# The work function and density of states near the Fermi level of films with (100) faces, calculated

This table holds work function and density of states near the Fermi level of 9 films with (100) faces, all worked out by calculation in GPAW 26.7.0 with PBE. The structures used here were relaxed in advance at the PBEsol level.

| crystal | crystal structure | film | work function (eV) | DOS within 0.2 eV of the Fermi level (states/eV per atom) |
|---|---|---|---|---|
| Si3GeC2(100) | I-4m2 | 9.8 Å | 4.48 | 0.13 |
| WMoSi4(100) | C2/m | 15.7 Å | 4.46 | 0.29 |
| PtSi(100) | Pnma | 14.0 Å | 4.98 | 0.30 |
| TiIrO4(100) | Cmmm | 12.8 Å | 5.82 | 0.48 |
| Ti3Nb3Se2O10(100) | – | 10 Å, Se at the surface | 5.07 | 0.50 |
| MoP2(100) | Cmc2_1 | 9.4 Å | 4.38 | 0.58 |
| TiNiGe2(100) | Pmn2_1 | 7.7 Å | 4.28 | 0.59 |
| Cs2SnPbTe4(100) | – | 7 Å, Cs at the surface | 1.55 | 0.65 |
| NbGeSb(100) | P4/nmm | 7.4 Å | 4.35 | 0.78 |

The lowest density of states near the Fermi level is that of Si3GeC2(100), 0.13 states/eV per atom. The highest is that of NbGeSb(100), 0.78 states/eV per atom. On the whole, the work function is smaller where the density of states near the Fermi level is higher.

TiIrO4(100) goes against this. Its density of states near the Fermi level is higher than that of Si3GeC2(100) (0.48 states/eV per atom against 0.13 states/eV per atom), yet its work function is larger (5.82 eV against 4.48 eV). The 3 crystals that contain silicon have a mean density of states near the Fermi level of 0.24 states/eV per atom. The others average 0.60 states/eV per atom.